**Films that contain sulfur compared by surface energy and minimum direct gap**

The table lists surface energy and minimum direct gap for 9 films that contain sulfur, all calculated at the PBEsol level with the unnamed plane-wave code.

```
crystal,crystal structure,film,surface energy (J/m²),minimum direct gap (eV)
RuS2(001),Pa-3,11.2 Å,1.40,0.859
In2CuAgS4(100),I-4,14.0 Å,0.81,1.008
Mg6Se5S(010),C2/m,11.5 Å,0.78,1.210
Ca2SF2(11-20),P-3m1,9.7 Å,0.75,3.119
MgCdSeS(11-20),P3m1,12.5 Å,0.42,2.102
Mg2Zn2CdS5(11-20),R3m,3.9 Å,0.40,2.580
In4CdSb4S(11-20),R3m,9.1 Å,0.36,0.915
CuBiS2(100),Pnma,6.2 Å,0.26,0.721
Zn5Te3S2(11-20),R3m,4.1 Å,0.24,2.607
```

Between CuBiS2(100) (0.721 eV) and Ca2SF2(11-20) (3.119 eV) lies the whole spread of minimum direct gap in this table. Plotted against each other, minimum direct gap and surface energy show no clear pattern for these crystals.